### Log entry: transverse speed of sound and volume per atom of crystals that contain strontium

For 12 crystals that contain strontium we now have transverse speed of sound and volume per atom, calculated at the r2SCAN level in VASP. They are all in the table.

```
crystal	transverse speed of sound (km/s)	volume per atom (Å³)
SrCa3 (Cu3Au type)	2.0	46.502
SrGe2PbO6 (Fm-3m)	4.0	11.216
Sr6SiGeO2 (P4/mmm)	3.1	25.708
SrPbO3 (Imma)	2.5	14.925
SrNb2PbO6 (Fm-3m)	2.9	13.270
BaSrNb2O6 (Fm-3m)	3.9	13.483
SrO (zinc blende)	1.9	21.922
Sr6BiPN2 (Fm-3m)	2.9	27.285
SrO (P6_3/mmc)	2.5	20.433
SrCl2 (fluorite)	2.2	28.501
SrCa2AsBr3 (P4/mmm)	2.5	31.649
Sr2NbAlO6 (Fm-3m)	4.6	11.815
```

Transverse speed of sound and volume per atom tend to move in opposite directions here: where the transverse speed of sound is higher, the volume per atom is mostly smaller. SrCa2AsBr3 and SrO (zinc blende) don't fit this. The transverse speed of sound of SrCa2AsBr3 is higher (2.5 km/s vs. 1.9 km/s), but its volume per atom of 31.649 Å³ is larger than the 21.922 Å³ of SrO (zinc blende).